Density of states near the Fermi level and net spin moment per atom of films with (110) faces

This table reports calculated density of states near the Fermi level and net spin moment per atom for 11 films with (110) faces. The calculations used LDA in SIESTA 5.4.2. The calculations used structures previously relaxed with PBE.

\begin{tabular}{lrrrr}
\hline
crystal & crystal structure & film & DOS within 0.2 eV of the Fermi level (states/eV per atom) & net moment per atom (μB) \\
\hline
Al2CoCu(110) & P4/mmm & 10.2 Å & 0.62 & 0.002 \\
Ta2CoMo(110) & Heusler & 8.9 Å & 0.93 & 0.088 \\
CoNi3B2(110) & Fmm2 & 7.3 Å & 0.95 & 0.136 \\
Ni2AuIr(110) & Pmmm & 4.3 Å & 1.68 & 0.448 \\
Ni5Pt(110) & Pmmm & 8.4 Å & 1.83 & 0.633 \\
AlFe(110) & – & 8 Å, Al at the surface & 1.09 & 0.692 \\
MnAlAu2(110) & Heusler & 6.8 Å & 0.50 & 1.044 \\
Fe2NiNO(110) & I4mm & 4.0 Å & 0.91 & 1.145 \\
Fe2CoPd(110) & P4/mmm & 5.8 Å & 0.77 & 1.981 \\
Fe2CoNi(110) & P4/mmm & 4.1 Å & 0.88 & 2.038 \\
Fe3Co2Pt(110) & P4/mmm & 3.9 Å & 0.96 & 2.114 \\
\hline
\end{tabular}

Among the entries, the largest net spin moment per atom belongs to Fe3Co2Pt(110), at 2.114 μB, and the smallest to Al2CoCu(110), at 0.002 μB. Sorting the crystals by density of states near the Fermi level does not produce any clear ordering in net spin moment per atom. Separating the 5 crystals that contain iron from the others gives mean net spin moment per atom values of 1.594 μB and 0.392 μB, respectively.